I calculated bulk modulus, mean nearest-neighbour distance and Debye temperature for 7 crystals that contain nickel with MACE-MPA-0, using MACE. The results are collected in the table below.

```
crystal,structure,bulk modulus (GPa),mean nearest-neighbour distance (Å),elastic Debye temperature (K)
FeNiS4,P2/m,125,2.219,539
CoNiRu2,P3m1,229,2.534,488
CoNi5PdIrSi8,Pm,164,2.300,452
CrFeNiPt,Pmm2,169,2.520,386
TiFe3NiPt,Amm2,173,2.589,350
Sc5NiSb3,P6_3/mcm,69,2.811,309
InNiSn,I4/mmm,69,2.737,207
```

The largest value of mean nearest-neighbour distance in this set, 2.811 Å, is that of Sc5NiSb3. The smallest, 2.219 Å, is that of FeNiS4. Crystals with a larger mean nearest-neighbour distance mostly have a lower Debye temperature. CoNiRu2 and CoNi5PdIrSi8 are an exception. CoNiRu2 has the larger mean nearest-neighbour distance (2.534 Å against 2.300 Å). Yet its Debye temperature is higher, at 488 K against 452 K.